Below are density and mean nearest-neighbour distance of 12 crystals of three elements, calculated with LDA using GPAW. The column of mean atomic mass is taken from the formulas alone.

| crystal | structure | mean atomic mass (u) | density (g/cm³) | mean nearest-neighbour distance (Å) |
|---|---|---|---|---|
| YTlTe2 | R-3m | 137.1 | 7.2 | 3.10 |
| CaCd2Sb2 | P-3m1 | 101.7 | 6.3 | 2.88 |
| Y4P2S3 | P-6m2 | 57.1 | 4.1 | 2.67 |
| NaScS2 | R-3m | 33.0 | 2.9 | 2.61 |
| SnSeS | P2/m | 76.6 | 5.5 | 2.61 |
| Al2BiAs | R3m | 84.5 | 5.3 | 2.52 |
| Sc3PbB | Pm-3m | 70.6 | 6.1 | 2.48 |
| Mo2SeS3 | P3m1 | 61.2 | 5.8 | 2.40 |
| Sr2CaF6 | P-3m1 | 36.6 | 4.2 | 2.37 |
| MgZnS2 | R3m | 38.5 | 3.2 | 2.32 |
| SrTiO3 | cubic perovskite | 36.7 | 5.3 | 2.09 |
| SiGeO4 | C2 | 27.5 | 3.1 | 1.65 |

- Crystals with a larger mean nearest-neighbour distance mostly have a higher mean atomic mass as well.
- The trend does not hold for NaScS2 and Mo2SeS3. Although the mean nearest-neighbour distance of NaScS2 is larger (2.61 Å versus 2.40 Å), its mean atomic mass is lower (33.0 u versus 61.2 u).
- The largest mean nearest-neighbour distance in the table belongs to YTlTe2, at 3.10 Å, and the smallest to SiGeO4, at 1.65 Å.